Comparing volume per atom and density across crystals of space group Pm-3n

The table below lists the volume per atom and density of 7 crystals of space group Pm-3n, and every value in it was calculated with BLYP in VASP.

<table>
<tr><th>crystal</th><th>volume per atom (Å³)</th><th>density (g/cm³)</th></tr>
<tr><td>B</td><td>6.39</td><td>2.81</td></tr>
<tr><td>Ni</td><td>11.68</td><td>8.34</td></tr>
<tr><td>Ru</td><td>14.95</td><td>11.23</td></tr>
<tr><td>Rh</td><td>15.42</td><td>11.08</td></tr>
<tr><td>Mo</td><td>16.72</td><td>9.53</td></tr>
<tr><td>Al</td><td>18.09</td><td>2.48</td></tr>
<tr><td>Sb</td><td>31.13</td><td>6.50</td></tr>
</table>

Reading down the column, we find that the volume per atom is largest for Sb, at 31.13 Å³, and smallest for B, at 6.39 Å³. The volume per atom and the density do not seem to follow each other in any clear way for the crystals listed. The link between these quantities is simple. Density is the mean atomic mass divided by the volume per atom, and if we work in u and Å³, multiplying by 1.6605 gives the value in g/cm³.